# Computed maximum shift of a host atom, outward shift of the neighbours, defect formation energy and maximum gap near the Fermi level for point defects in crystals that contain sulfur

For 11 point defects in crystals that contain sulfur, we calculated the maximum shift of a host atom, outward shift of the neighbours, defect formation energy and maximum gap near the Fermi level with PBEsol, using VASP, and the results are collected in the table below.

| crystal | crystal structure | defect | max. shift of a host atom (Å) | mean outward shift of neighbours (Å) | defect formation energy (eV) | max. gap near the Fermi level (eV) |
|---|---|---|---|---|---|---|
| SnS2 | Fd-3m | S-on-Sn antisite, cell of 24 atoms | 0.2 | -0.120 | 3.369 | 0.844 |
| NbCo2SbS2 | Pmn2_1 | S vacancy (next to 3 Co and 1 Nb), cell of 23 atoms | 0.1 | -0.073 | 2.737 | 0.251 |
| Cd2SeS | P3m1 | Se-on-S antisite (site 2 of 2), cell of 32 atoms | 0.1 | 0.078 | 0.126 | 0.635 |
| Mg4CdS5 | R3m | S vacancy (site 4 of 5), cell of 29 atoms | 0.8 | -0.279 | 3.526 | 2.216 |
| ZnS | R3m | Zn vacancy (site 1 of 4), cell of 31 atoms | 0.1 | -0.070 | 4.020 | 2.137 |
| Zn3HgS4 | P3m1 | Hg-on-Zn antisite (site 1 of 6), cell of 48 atoms | 0.2 | 0.177 | 1.307 | 0.669 |
| Na2Cd3S4 | P-43m | Na vacancy (site 1 of 2), cell of 35 atoms | 0.1 | -0.050 | 2.220 | 1.334 |
| Cd6Se5S | P3m1 | S-on-Se antisite (site 3 of 5), cell of 36 atoms | 0.1 | -0.088 | -0.112 | 0.546 |
| AgSbS2 | C2/c | Sb vacancy, cell of 31 atoms | 1.0 | 0.475 | 1.907 | 0.802 |
| Zn2SeS | R3m | Zn vacancy (next to 3 S and 1 Se), cell of 27 atoms | 0.2 | -0.060 | 3.583 | 1.714 |
| Lu2CdS4 | spinel | S vacancy, cell of 27 atoms | 1.2 | -0.234 | 3.456 | 1.066 |

There is a broad tendency for the defect formation energy to be higher in crystals whose maximum gap near the Fermi level is larger. The trend does not hold for the Hg-on-Zn antisite in Zn3HgS4 and the S vacancy in NbCo2SbS2. Although the maximum gap near the Fermi level of the Hg-on-Zn antisite in Zn3HgS4, 0.669 eV, is larger than that of the S vacancy in NbCo2SbS2, 0.251 eV, its defect formation energy is lower, at 1.307 eV against 2.737 eV. The same kind of exception also appears for the Na vacancy in Na2Cd3S4 and the S-on-Sn antisite in SnS2, where the larger maximum gap near the Fermi level belongs to the Na vacancy in Na2Cd3S4 (1.334 eV against 0.844 eV) and yet the defect formation energy of the Na vacancy in Na2Cd3S4 is lower, at 2.220 eV compared with 3.369 eV for the S-on-Sn antisite in SnS2.

The defect energies are for neutral defects, where atoms are exchanged with the pure elements.